Maximum gap near the Fermi level, change in volume per atom and substitution energy of point defects in crystals that contain manganese

The following table contains calculated values: the maximum gap near the Fermi level, change in volume per atom and substitution energy of 8 point defects in crystals that contain manganese, obtained with PBEsol in Quantum ESPRESSO.

| crystal | crystal structure | defect | max. gap near the Fermi level (eV) | change in volume (%) | substitution energy (eV) |
|---|---|---|---|---|---|
| Na2Mn3O7 | P-1 | H-doped, cell of 24 atoms | 0.42 | 0.2 | 3.58 |
| MnO | R-3m | N-doped, cell of 28 atoms | 0.82 | −1.6 | 2.42 |
| MgMnO2 | C2/m | Fe-doped, cell of 32 atoms | 0.40 | −0.7 | 0.92 |
| MnS | R-3m | N-doped, cell of 28 atoms | 0.52 | −5.0 | 0.88 |
| MnMoO4 | P2/c | In-doped, cell of 24 atoms | 0.27 | 2.3 | 0.45 |
| Ca2Mn3O8 | C2/m | Cr-doped, cell of 26 atoms | 0.33 | 0.4 | −0.45 |
| MnCuO2 | P-1 | Li-doped, cell of 32 atoms | 0.46 | 0.1 | −2.03 |
| Mn3Zn2O8 | P6_3mc | Al-doped, cell of 26 atoms | 0.51 | −2.6 | −3.97 |

The largest maximum gap near the Fermi level is found for N-doped MnO and the smallest for In-doped MnMoO4. In general, a larger change in volume per atom goes together with a smaller maximum gap near the Fermi level. Not every pair follows this pattern. For H-doped Na2Mn3O7 the change in volume per atom is 0.2 % and for Fe-doped MgMnO2 it is −0.7 %, so H-doped Na2Mn3O7 has the larger change in volume per atom, yet the maximum gap near the Fermi level of H-doped Na2Mn3O7, 0.42 eV, is larger than the 0.40 eV of Fe-doped MgMnO2.

The energies listed are for neutral defects, where atoms are exchanged with the pure elements.